### Mean nearest-neighbour distance, density of states near the Fermi level and density of crystals that contain tungsten

For 10 crystals that contain tungsten we calculated the mean nearest-neighbour distance, density of states near the Fermi level and density with PBEsol, running VASP, and the results are summarised below.

```
crystal   structure  mean nearest-neighbour distance (Å)  DOS within 0.2 eV of the Fermi level (states/eV per atom)  density (g/cm³)
TaWMoSi6         Cm                                2.618                                                        0.3              8.5
GaW3N         Pm-3m                                2.211                                                        0.5             15.5
RuW          P4/nmm                                2.691                                                        1.1             16.2
ZrHf2WN4      P-3m1                                2.240                                                        0.4             12.6
ZrW9          P-6m2                                2.764                                                        1.0             17.6
WMo              R3                                2.583                                                        0.5             14.7
W2N       CdI2 type                                2.159                                                        0.7             17.5
Hf2WSiC4       P3m1                                1.999                                                        0.5              9.5
Cr2WN3        P-6m2                                2.054                                                        0.7             10.5
NaW2O6        Fm-3m                                2.010                                                        0.1              7.1
```

Crystals with a higher density tend to have a higher density of states near the Fermi level as well. The tendency does not hold for GaW3N against Cr2WN3: the density is higher for GaW3N (15.5 g/cm³ against 10.5 g/cm³), whereas its density of states near the Fermi level is lower (0.5 states/eV per atom against 0.7 states/eV per atom). Of these crystals, RuW has the highest density of states near the Fermi level, at 1.1 states/eV per atom, whilst NaW2O6 has the lowest density of states near the Fermi level, at 0.1 states/eV per atom.